Listed in this table are 13 crystals that contain rubidium, together with their elastic constant C44, density, shear modulus and bulk modulus. All values were calculated with SevenNet-l3i5+D3(BJ) using SevenNet.

```
crystal      structure  C44 (GPa)  density (g/cm³)  shear modulus (GPa)  bulk modulus (GPa)
Cs3RbO2           R-3m          3              4.2                 4.40               14.00
Rb3Mo2Cl9     P6_3/mmc          4              3.3                 6.36               16.43
Rb3W2Cl9      P6_3/mmc          6              4.2                 6.39               14.98
RbLiBrCl           R3m         14              3.3                 6.81               22.45
RbN3            P4/mmm          3              2.7                 6.85               21.64
Rb3Cr2Cl9     P6_3/mmc          5              3.0                 7.17               15.24
RbInH8N4          P4/n          8              2.8                 8.63               15.80
CsRbF2          P4/mmm          2              4.8                 9.16               28.87
RbGaH8N4          P4/n          9              2.5                 9.25               14.39
RbHf2AlS6       P4/mmm         18              4.4                31.92               67.78
Rb3Ta3B2O12      P-62m         41              6.2                72.90              158.54
RbHf2AlO6       P4/mmm         49              6.5                82.63              151.70
RbNaTa2O6       P4/mmm         69              7.3               104.54              192.00
```

As a rule, the shear modulus and the bulk modulus rise together in this table, although individual crystals may depart from this. Compare RbGaH8N4 and RbLiBrCl: the shear modulus is higher for RbGaH8N4 (9.25 GPa against 6.81 GPa), whereas the bulk modulus of RbGaH8N4 is lower (14.39 GPa against 22.45 GPa). This does not follow the tendency. The bulk modulus follows no uniform trend in the series Rb3Cr2Cl9 15.24 GPa, Rb3Mo2Cl9 16.43 GPa, Rb3W2Cl9 14.98 GPa, in which a single element is replaced by the next one down its group. A mean bulk modulus of 129.06 GPa is found for the 4 crystals that contain oxygen, and one of 24.18 GPa for all other crystals in the table.